Density, mean nearest-neighbour distance and minimum direct gap of crystals of space group P4mm

For 10 crystals of space group P4mm I have put together the density, mean nearest-neighbour distance and minimum direct gap below. None of these numbers are measured. They come from PBE calculations run in VASP 6.6.1.

| crystal | density (g/cm³) | mean nearest-neighbour distance (Å) | minimum direct gap (eV) |
|---|---|---|---|
| KLiHI | 2.6 | 2.403 | 3.9 |
| NaNbAl2O6 | 3.4 | 1.912 | 0.5 |
| SrZrO3 | 5.1 | 2.187 | 3.7 |
| WSeO6 | 5.3 | 1.729 | 0.9 |
| WTeO6 | 6.1 | 1.906 | 0.9 |
| BaSnO2 | 6.1 | 2.355 | 1.4 |
| KLaTaInO6 | 6.7 | 2.165 | 2.4 |
| ScBiO3 | 6.7 | 2.074 | 2.2 |
| Ti2SnPb3O9 | 7.5 | 2.038 | 2.4 |
| NaHf2BiO6 | 8.0 | 2.117 | 2.8 |

NaHf2BiO6 has the highest density in the table, at 8.0 g/cm³. The lowest density belongs to KLiHI, at 2.6 g/cm³. If you sort the crystals by mean nearest-neighbour distance, the density jumps around without any clear trend. With a mean nearest-neighbour distance of 1.912 Å, NaNbAl2O6 is very close to WTeO6 at 1.906 Å. Even so, the density of NaNbAl2O6 is 3.4 g/cm³, clearly apart from the 6.1 g/cm³ of WTeO6. Keep in mind that calculations like these don't tell us whether all of these crystals can actually be made. Some of them exist only on paper.